I calculated the change in volume per atom, gap between filled and empty levels and substitution energy for 14 point defects in crystals that contain potassium with PBEsol, using VASP, and put the results in the table below.

\begin{tabular}{lrrrrr}
\hline
crystal & crystal structure & defect & change in volume (\%) & gap between filled and empty levels (eV) & substitution energy (eV) \\
\hline
KAlSiO4 & P31c & Ge-doped, cell of 42 atoms & 1.054 & 4.339 & 3.69 \\
K2NaCl3 & P-3m1 & S-doped, cell of 24 atoms & 0.580 & 0.000 & 3.56 \\
KNaMg2F6 & P4/mmm & Rb-doped, cell of 40 atoms & 0.724 & 6.516 & 0.16 \\
K3Mo2IO7 & P6\_3/mmc & W-doped, cell of 26 atoms & 0.447 & 2.857 & -0.27 \\
K2ZrO3 & Pnma & Rb-doped, cell of 24 atoms & 1.292 & 3.736 & 0.10 \\
KBe2BO3F2 & R32 & Ba-doped, cell of 36 atoms & 3.229 & 0.000 & 0.84 \\
KMgF3 & cubic perovskite & Zn-doped, cell of 35 atoms & 0.787 & 6.301 & 3.80 \\
K2CdSe2O6 & R-3m & Bi-doped, cell of 44 atoms & 2.403 & 0.346 & 2.25 \\
KMgP & P4/nmm & Ba-doped, cell of 24 atoms & 0.271 & 0.000 & 0.22 \\
K2SnAs2S6 & P-3 & Cd-doped, cell of 33 atoms & -1.158 & 0.000 & 0.97 \\
RbKSn2O3 & R-3m & Sb-doped, cell of 28 atoms & -1.685 & 0.000 & 1.28 \\
K2V2MnO7 & P-42\_1m & Ti-doped, cell of 24 atoms & 0.881 & 0.070 & -0.82 \\
KNiF3 & cubic perovskite & Ba-doped, cell of 30 atoms & 3.125 & 0.000 & -2.18 \\
K3AuO & Pm-3m & N-doped, cell of 35 atoms & 1.165 & 0.049 & 5.19 \\
\hline
\end{tabular}

For the 3 crystals that contain magnesium, the mean gap between filled and empty levels is 4.272 eV. For all the others it is 1.036 eV. The change in volume per atom and the gap between filled and empty levels don't appear to be related in any obvious way here. Defect energies are for neutral defects, with atoms exchanged with the pure elements.